PET-MAD-S 1.6 calculations in UPET 0.3.1 gave the mean nearest-neighbour distance and maximum zone-centre phonon frequency without LO shift listed here for 9 crystals of space group C2/m.

\begin{tabular}{lrr}
\hline
crystal & mean nearest-neighbour distance (Å) & max. phonon at Γ, no LO shift (cm⁻¹) \\
\hline
Be3CdF8 & 1.7003 & 787.24 \\
Si2GeSnO8 & 1.8196 & 869.24 \\
AlWO4 & 1.8961 & 890.47 \\
Ti3CN2 & 2.1140 & 622.67 \\
ZrNb3N4 & 2.1994 & 561.24 \\
NaAu3S2 & 2.4145 & 360.51 \\
CuInS2 & 2.5686 & 272.44 \\
Sr2Ta2GaIr4 & 2.6702 & 276.25 \\
TiAl6W & 2.6794 & 380.33 \\
\hline
\end{tabular}

- In maximum zone-centre phonon frequency without LO shift, the table spanned 272.44 cm⁻¹ (CuInS2) to 890.47 cm⁻¹ (AlWO4).
- In most pairs of crystals, the one with the larger mean nearest-neighbour distance had the lower maximum zone-centre phonon frequency without LO shift.
- Against this tendency, AlWO4 had a larger mean nearest-neighbour distance than Be3CdF8 (1.8961 Å and 1.7003 Å) but a higher maximum zone-centre phonon frequency without LO shift (890.47 cm⁻¹ and 787.24 cm⁻¹).
- The tendency also failed for TiAl6W compared with CuInS2: the mean nearest-neighbour distance was 2.6794 Å for TiAl6W and 2.5686 Å for CuInS2, so TiAl6W had the larger mean nearest-neighbour distance, but the maximum zone-centre phonon frequency without LO shift of TiAl6W (380.33 cm⁻¹) was higher than that of CuInS2 (272.44 cm⁻¹).